**Computed minimum direct gaps of selected crystals of space group Fm-3m**

For 20 crystals of space group Fm-3m, the minimum direct gaps given here were calculated with PBE, using FLEUR MaX-R8.1. The structural parameters on which these values rest were obtained in an earlier relaxation with r2SCAN. The column giving the mean atomic mass follows from the formula and therefore carries no computational uncertainty.

| crystal | mean atomic mass (u) | minimum direct gap (eV) |
|---|---|---|
| Cs2TiCl6 | 58.5 | 2.27 |
| KSn2BiO6 | 58.1 | 1.32 |
| Mg2ZrHfO6 | 41.4 | 0.79 |
| Cs2InAgF6 | 60.2 | 2.13 |
| Ag2PtCl6 | 69.3 | 1.38 |
| BaSrTi2O6 | 41.7 | 1.84 |
| NaLaSn2O6 | 49.5 | 1.75 |
| K2PtCl6 | 54.0 | 1.73 |
| Rb2TiCl6 | 47.9 | 2.16 |
| Ba2ZrTiO6 | 51.0 | 2.39 |
| Ba2HfTiO6 | 59.7 | 2.48 |
| Rb2SnCl6 | 55.8 | 2.56 |
| Rb3Sb | 94.5 | 0.68 |
| KLaSn2O6 | 51.1 | 1.55 |
| Na3Sb | 47.7 | 0.53 |
| ZrHfPb2O6 | 78.0 | 2.43 |
| NaLaHf2O6 | 61.5 | 2.74 |
| CsTlBr3 | 115.4 | 1.04 |
| WMoO6 | 47.0 | 0.25 |
| Li3Sb | 35.6 | 2.34 |

With 2.74 eV, NaLaHf2O6 shows the largest minimum direct gap of the set, while WMoO6, with 0.25 eV, shows the smallest. Within this table, the minimum direct gap and the mean atomic mass show no clear relation to each other. Separating the 5 crystals that contain titanium from the others gives mean minimum direct gap values of 2.23 eV and 1.55 eV respectively.